# Crystals that contain carbon: volume per atom and density

For 11 crystals that contain carbon, the volume per atom and density were calculated with PBE in VASP, and the results are collected in the table. The column for mean atomic mass is derived from the formula rather than from the calculations.

| crystal | volume per atom (Å³) | density (g/cm³) | mean atomic mass (u) |
|---|---|---|---|
| Pt2C (I4/mmm) | 12.58 | 17.7 | 134 |
| Ru2C (Pbcn) | 11.53 | 10.3 | 71 |
| BePtC3 (cubic perovskite) | 12.67 | 6.3 | 48 |
| Zr2SiC2 (Immm) | 12.86 | 6.1 | 47 |
| Zr2SiC2 (P1) | 15.75 | 4.9 | 47 |
| Si2GeC3 (P4/mmm) | 11.58 | 3.9 | 27 |
| SiC (P6_3mc) | 10.49 | 3.2 | 20 |
| P2C3 (R32) | 9.70 | 3.4 | 20 |
| Si2C3 (R-3c) | 9.49 | 3.2 | 18 |
| SiC3 (P-4m2) | 8.07 | 3.3 | 16 |
| BC (Ima2) | 7.49 | 2.5 | 11 |

Crystals with a higher mean atomic mass tend to have a higher density as well. One counterexample is SiC, whose mean atomic mass of 20 u is higher than that of SiC3 (16 u), although its density, 3.2 g/cm³, is lower than the 3.3 g/cm³ of SiC3. The lower density of SiC comes from the room its atoms occupy. Its volume per atom is 10.49 Å³, compared with 8.07 Å³ for SiC3, and this more than offsets the heavier atoms, because density is mean atomic mass over volume per atom. Of the crystals in the table, Pt2C has the highest density at 17.7 g/cm³, and BC has the lowest, at 2.5 g/cm³. The 6 crystals that contain silicon have a mean density of 4.1 g/cm³, compared with 8.0 g/cm³ for the others.